Worked example: minimum optical phonon frequency and volume per atom of crystals of four elements

The table below lists the minimum optical phonon frequency and volume per atom of 17 crystals of four elements, all calculated with SevenNet-l3i5 in SevenNet 0.13.0.

```
crystal,min. optical phonon at Γ (cm⁻¹),volume per atom (Å³)
ZrMoH2O6 (R-3),-1531.7,9.449
Ca2LaNbO6 (Fm-3m),-235.8,16.067
La2ScGaO6 (Fm-3m),-235.4,12.677
Ti2SnPbO6 (P4/mmm),-198.8,12.460
Ca2TaBiO6 (I4/m),-197.8,14.444
Ba2NbBiO6 (P4/mmm),-196.7,16.388
BaSrV2S6 (P-6m2),-177.1,21.828
BaSr2Zr3O9 (P-3m1),-128.3,14.998
TaReSb2O8 (I-4),-101.0,13.010
Cu6AsPO8 (P23),-98.1,11.503
ZrSnPb2O6 (I4mm),-86.6,14.691
Mg2CuGeO4 (R3m),-74.7,10.537
Co2Ni2RuSi10 (R3m),50.6,13.389
Ti3Nb3Si2C4 (P3m1),62.0,12.659
Y2Sc3GaN6 (P3m1),75.2,12.323
CoNi3PdPt3 (P-4m2),90.5,13.206
Mg2Al3InO8 (R-3m),137.7,10.620
```

No crystal in the table exceeds BaSrV2S6 in volume per atom (21.828 Å³), and none falls below ZrMoH2O6 (9.449 Å³). Sorting the crystals by minimum optical phonon frequency does not bring any order into the volume per atom. Averaged over the 3 crystals that contain barium, the volume per atom is 17.738 Å³. For the remaining crystals the average is 12.645 Å³.

A frequency printed with a minus sign in this table is not a real negative frequency. It marks an imaginary one, and that is the sign that the structure is unstable in this form.